Computed Fermi velocity and maximum atomic spin moment for crystals of two elements

Below are Fermi velocity and maximum atomic spin moment of 8 crystals of two elements, calculated with vdW-DF2 using SIESTA 5.4.2. Relaxation was done separately, with PBEsol. Mean atomic masses are from the formulas, not from the runs.

| crystal | structure | mean Fermi velocity (×10⁵ m/s) | max. spin moment of an atom (μB) | mean atomic mass (u) |
|---|---|---|---|---|
| MnSb | NiAs type | 3.8 | 3.19 | 88.3 |
| Co2Ni | CdI2 type | 3.5 | 1.59 | 58.9 |
| Co3Ag | P-6m2 | 2.9 | 1.62 | 71.2 |
| FePd3 | P4/mmm | 4.9 | 3.01 | 93.8 |
| TiCo | P4/nmm | 2.1 | 1.01 | 53.4 |
| CoRh | NiAs type | 3.2 | 1.80 | 80.9 |
| Ru3Si | Fm-3m | 2.4 | 0.96 | 82.8 |
| FeNi3 | P4/mmm | 2.8 | 2.57 | 58.0 |

The highest Fermi velocity belongs to FePd3 (4.9 ×10⁵ m/s) and the lowest to TiCo (2.1 ×10⁵ m/s). A larger maximum atomic spin moment usually goes with a higher Fermi velocity. FeNi3 breaks the pattern relative to Co2Ni, with a larger maximum atomic spin moment (2.57 μB vs 1.59 μB) but a lower Fermi velocity (2.8 ×10⁵ m/s vs 3.5 ×10⁵ m/s).